### A comparison of density, minimum optical phonon frequency, band gap and maximum zone-centre phonon frequency without LO shift across crystals of space group I-4m2

This table summarises the density, minimum optical phonon frequency, band gap and maximum zone-centre phonon frequency without LO shift of 12 crystals of space group I-4m2. The values are not measured but were calculated with PBE+D3 in CP2K.

```
crystal,density (g/cm³),min. optical phonon at Γ (cm⁻¹),band gap (eV),"max. phonon at Γ, no LO shift (cm⁻¹)"
Ga3As2P,4.81,-74.18,0.636,344
Al2GaAs2P,3.77,-37.92,1.343,416
ZnHg2Te3,7.08,14.85,0.000,171
Ga3SbAs2,5.23,34.63,0.000,254
In2BP3,4.50,50.11,0.291,604
AlGa2As2P,4.29,57.14,1.155,387
SiGe9,4.83,60.88,0.000,376
Al3Sb2As,4.02,63.55,1.022,352
AlGa2BiAs2,5.54,75.55,0.000,344
Ga3As2N,5.45,85.74,0.000,433
LaGa3Ag,7.42,87.60,0.000,230
Ge2CO2,5.08,168.14,1.384,765
```

Within this set, the highest density belongs to LaGa3Ag (7.42 g/cm³), while the lowest density is found for Al2GaAs2P (3.77 g/cm³). The table shows a broad inverse tendency: where the band gap is larger, the density is usually lower. One departure concerns Ge2CO2 and In2BP3. With a band gap of 1.384 eV, Ge2CO2 exceeds In2BP3 (0.291 eV), while its density, at 5.08 g/cm³, is higher than that of In2BP3, at 4.50 g/cm³. A mean density of 4.34 g/cm³ is found for the 4 crystals that contain phosphorus, as against 5.58 g/cm³ for the rest of the table. In the phonon frequencies tabulated here, a negative entry denotes an imaginary frequency, which indicates that the structure is not stable in this form. Calculations such as these do not indicate whether all of the crystals can be made. Certain of them exist solely on paper.